### Crystals of space group Cc: calculated maximum atomic spin moment and band gap on the k-point mesh

The maximum atomic spin moment and band gap on the k-point mesh in this table belong to 13 crystals of space group Cc and result from calculations with r2SCAN in VASP 6.6.1. The crystal structures were relaxed with PBE+U before these calculations. Gaps under 0.1 eV are given as zero.

| crystal | max. spin moment of an atom (μB) | gap on the k-point mesh (eV) |
|---|---|---|
| KNa3NiO3 | 1.4 | 0.96 |
| V3BiO6 | 1.8 | 0.42 |
| Mg2VGaO5 | 1.9 | 0.29 |
| NaCr3O6 | 2.7 | 0.00 |
| Sr2MnOF6 | 2.8 | 1.15 |
| Cr3Sn2O9 | 2.9 | 0.43 |
| Ca2InCoO5 | 2.9 | 0.66 |
| SrCr2SiO6 | 3.0 | 0.59 |
| CaLiCoF6 | 3.2 | 1.13 |
| BaNaCoF6 | 3.2 | 1.12 |
| FeAg4O3 | 3.7 | 0.53 |
| BaCaFe4O7 | 3.9 | 0.40 |
| MnCr4O7 | 4.4 | 0.46 |

This set of crystals shows no clear link between maximum atomic spin moment and band gap on the k-point mesh. Split the table into the 3 crystals that contain fluorine and the rest. The mean band gap on the k-point mesh is 1.13 eV in the first group and 0.47 eV in the second.